Computed values of outward shift of the neighbours and maximum shift of a host atom for palladium vacancies in crystals that contain palladium

Calculated values of the outward shift of the neighbours and maximum shift of a host atom are given below for 7 palladium vacancies in crystals that contain palladium. They were obtained with LDA, using VASP.

```
crystal    crystal structure                                                      defect  mean outward shift of neighbours (Å)  max. shift of a host atom (Å)
AuPd                    R-3m                                Pd vacancy, cell of 31 atoms                                 -0.03                          0.049
La2Pd3Pt3              P-4m2  Pd vacancy (next to 4 La, 4 Pd and 4 Pt), cell of 31 atoms                                 -0.02                          0.083
HfPdSn          half-Heusler                                Pd vacancy, cell of 23 atoms                                 -0.10                          0.107
SrPd5                 P6/mmm                  Pd vacancy (6-fold site), cell of 35 atoms                                 -0.07                          0.155
PdS2                    Pbca                                Pd vacancy, cell of 23 atoms                                  0.07                          0.224
LaGa3Pd                I-4m2                                Pd vacancy, cell of 24 atoms                                 -0.01                          0.237
PdTeSe                  P3m1                                Pd vacancy, cell of 26 atoms                                  0.22                          0.360
```

Of all entries, the maximum shift of a host atom of the Pd vacancy in PdTeSe is the largest, with 0.360 Å. The maximum shift of a host atom of the Pd vacancy in AuPd is the smallest, with 0.049 Å. The maximum shift of a host atom and the outward shift of the neighbours are broadly related in the same sense, a larger maximum shift of a host atom usually going with a larger outward shift of the neighbours.

An exception is provided by the Pd vacancy in HfPdSn and the Pd vacancy in AuPd. The maximum shift of a host atom is larger for the Pd vacancy in HfPdSn, at 0.107 Å compared with 0.049 Å, yet the outward shift of the neighbours of the Pd vacancy in HfPdSn is smaller, at -0.10 Å compared with -0.03 Å. A further exception is provided by the Pd vacancy in SrPd5 and the Pd vacancy in La2Pd3Pt3. The larger maximum shift of a host atom is found for the Pd vacancy in SrPd5 (0.155 Å against 0.083 Å), yet its outward shift of the neighbours of -0.07 Å is smaller than the -0.02 Å obtained for the Pd vacancy in La2Pd3Pt3.